**The Poisson's ratio, maximum zone-centre phonon frequency without LO shift, longitudinal speed of sound and Debye temperature of crystals of space group Cmmm that contain oxygen as calculated**

The table below lists 9 crystals of space group Cmmm that contain oxygen together with their Poisson's ratio, maximum zone-centre phonon frequency without LO shift, longitudinal speed of sound and Debye temperature, all of which were calculated with MACE-MPA-0 in MACE 0.3.16.

| crystal | Poisson's ratio | max. phonon at Γ, no LO shift (cm⁻¹) | longitudinal speed of sound (km/s) | elastic Debye temperature (K) |
|---|---|---|---|---|
| Ca3ZnO4 | 0.31 | 490.72 | 6.660 | 494 |
| Ba2Cu3O5 | 0.28 | 514.61 | 5.097 | 374 |
| NbGeO4 | 0.29 | 609.06 | 7.421 | 601 |
| Ir2RuWO8 | 0.36 | 630.74 | 5.939 | 414 |
| TaRuO4 | 0.36 | 640.85 | 5.854 | 406 |
| NaLaZr2O6 | 0.27 | 737.29 | 7.007 | 543 |
| ErNbO4 | 0.30 | 742.67 | 6.333 | 475 |
| Re2MoO9 | 0.26 | 770.36 | 7.196 | 549 |
| W2MoO9 | 0.25 | 926.26 | 7.281 | 555 |

NbGeO4 stands out with a longitudinal speed of sound of 7.421 km/s, the highest in the table, while the longitudinal speed of sound of Ba2Cu3O5, at 5.097 km/s, is the lowest. The order of the crystals by Debye temperature coincides completely with their order by longitudinal speed of sound.